## The electron affinity, mean nearest-neighbour distance, minimum direct gap and ionisation energy of films with (001) faces that contain oxygen from calculation

The table lists the electron affinity, mean nearest-neighbour distance, minimum direct gap and ionisation energy of 6 films with (001) faces that contain oxygen. I calculated all values with PBE in CP2K.

| crystal | crystal structure | film | electron affinity (eV) | mean nearest-neighbour distance (Å) | minimum direct gap (eV) | ionisation energy (eV) |
|---|---|---|---|---|---|---|
| NaLaO2(001) | I4_1/amd | 11.4 Å | 1.038 | 2.4050 | 2.259 | 3.296 |
| Ca2MgO3(001) | – | 14 Å, Mg at the surface | 2.715 | 2.2724 | 2.861 | 5.428 |
| Ba2PbO4(001) | I4/mmm | 13.4 Å | 2.670 | 2.3587 | 1.231 | 3.901 |
| Hf3Se2O4(001) | – | 8 Å, Se at the surface | 4.754 | 2.1505 | 1.238 | 5.756 |
| Ca3Mo3S4O8(001) | – | 8 Å, S at the surface | 4.986 | 1.9770 | 1.493 | 6.479 |
| ZrSiO4(001) | I4_1/a | 10.6 Å | 3.563 | 1.7459 | 4.060 | 7.516 |

The mean nearest-neighbour distance is largest for NaLaO2(001) (2.4050 Å) and smallest for ZrSiO4(001) (1.7459 Å). Here the ranking by mean nearest-neighbour distance and the ranking by ionisation energy are exact opposites.